**Calculated band gap and ionisation energy of films with (100) faces that contain oxygen**

Here we present band gap and ionisation energy for 15 films with (100) faces that contain oxygen, all calculated with LDA in SIESTA 5.4.2. All structures had been relaxed with PBE before these calculations.

```
crystal,crystal structure,film,band gap (eV),ionisation energy (eV)
YClO(100),P4/nmm,9.8 Å,4.349,6.051
Al2O3(100),C2/m,5.8 Å,4.123,7.408
CaZrO3(100),Pnma,5.8 Å,3.652,5.600
ZrO2(100),Pca2_1,8.0 Å,3.539,7.326
HfO2(100),P4_2/nmc,9.0 Å,3.118,5.320
AlGaO3(100),C2/m,11.8 Å,2.832,7.201
Mg3ZnO4(100),I4/mmm,8.5 Å,2.516,5.091
AlInO3(100),C2/m,19.2 Å,2.198,6.963
CdSiO3(100),C2/m,6.7 Å,2.195,7.412
TiWO5(100),Pmn2_1,7.6 Å,2.046,7.127
SnSiO4(100),P-42_1m,9.1 Å,1.618,7.551
YZnAsO(100),P4/nmm,4.0 Å,1.208,4.383
In2O3(100),C2/m,19.3 Å,0.660,6.748
HfWO4(100),Pmn2_1,6.1 Å,0.238,3.877
SnO2(100),P4_2/nmc,10.8 Å,0.220,6.993
```

The ionisation energy does not follow the band gap in any obvious way here. The ionisation energy is highest for SnSiO4(100) (7.551 eV) and lowest for HfWO4(100) (3.877 eV). The mean ionisation energy comes to 7.191 eV across the 3 crystals that contain aluminium, and to 6.123 eV across the others.